### Electron affinity and ionisation energy for a set of films that contain thorium

Here we list electron affinity and ionisation energy for 14 films that contain thorium. The calculations used r2SCAN and were run in VASP.

| crystal | crystal structure | film | electron affinity (eV) | ionisation energy (eV) |
|---|---|---|---|---|
| ThGeO4(001) | I4_1/a | 14.3 Å | 2.550 | 7.05 |
| ThBaTe4(110) | C2/m | 5.7 Å | 3.984 | 5.35 |
| ThHfSi2O8(100) | I-4m2 | 3.4 Å | 3.034 | 7.26 |
| ThSO(100) | P4/nmm | 7.9 Å | 2.592 | 5.19 |
| ThNa2F6(10-10) | P-62m | 20.7 Å | 1.097 | 8.31 |
| ThSbTe(100) | P4/nmm | 8.8 Å | 3.858 | 4.41 |
| ThSeO(100) | P4/nmm | 6.0 Å | 2.588 | 4.96 |
| ThAgPO(100) | P4/nmm | 7.9 Å | 3.011 | 3.30 |
| ThGeTe(100) | I4/mmm | 4.2 Å | 4.926 | 4.94 |
| ThCl4(110) | I4_1/amd | 9.0 Å | 4.412 | 8.54 |
| ThTi2O6(010) | C2/m | 3.8 Å | 3.457 | 7.27 |
| ThSiO4(110) | I4_1/amd | 7.6 Å | 2.620 | 7.26 |
| Th2CeO6(001) | Immm | 5.8 Å | 2.521 | 4.24 |
| ThPdSn(110) | half-Heusler | 14.2 Å | 3.359 | 3.52 |

ThGeTe(100) has the largest electron affinity in the table, 4.926 eV. ThNa2F6(10-10) has the smallest electron affinity, 1.097 eV. In this table, the ionisation energy says little about the electron affinity. Compare ThSeO(100) (ionisation energy 4.96 eV, electron affinity 2.588 eV) with ThGeTe(100) (ionisation energy 4.94 eV, electron affinity 4.926 eV). The ionisation energy is close, the electron affinity is clearly different. For the 3 crystals that contain tellurium, the electron affinity averages 4.256 eV. For the remaining crystals it averages 2.840 eV.